The table below gives mean nearest-neighbour distance and surface energy for 14 films that contain indium. All values were obtained from PET-OMAD-S calculations carried out in UPET.

```
crystal           crystal structure    film  mean nearest-neighbour distance (Å)  surface energy (J/m²)
RbInTe2(101)                 I4/mcm   5.6 Å                               3.0206                  0.122
Al3InBi3As(010)                  Cm   8.9 Å                               2.6287                  0.376
InBi(100)                    P4/nmm   9.8 Å                               3.1521                  0.437
In2SbAs(11-20)                  R3m   6.7 Å                               2.6803                  0.461
In5Sb3As2(100)                I-4m2   6.9 Å                               2.7150                  0.467
In6SbAs5(010)                    Cm  13.1 Å                               2.6425                  0.528
In3SbAsP(010)                    Cm   6.5 Å                               2.6033                  0.541
AlIn4AsP4(11-20)                R3m   4.1 Å                               2.4501                  0.581
GaInP2(11-20)                  P3m1   4.0 Å                               2.3454                  0.586
TaInSe2(11-20)                P-6m2   8.5 Å                               2.6282                  0.920
InAu3(100)                   I4/mmm   6.2 Å                               2.8698                  0.987
ScInN2(001)                I4_1/amd   6.8 Å                               2.2007                  1.106
AlGaInN3(11-20)                P3m1   6.6 Å                               1.8946                  1.596
Sc3In2N5(100)                  C2/m  18.6 Å                               2.1621                  2.842
```

In general, the mean nearest-neighbour distance is smaller where the surface energy is higher, with some exceptions. InAu3(100) runs against this trend. Its surface energy is higher than that of Al3InBi3As(010) (0.987 J/m² against 0.376 J/m²), yet its mean nearest-neighbour distance is larger (2.8698 Å against 2.6287 Å). The largest mean nearest-neighbour distance in the table belongs to InBi(100) (3.1521 Å), and the smallest to AlGaInN3(11-20) (1.8946 Å).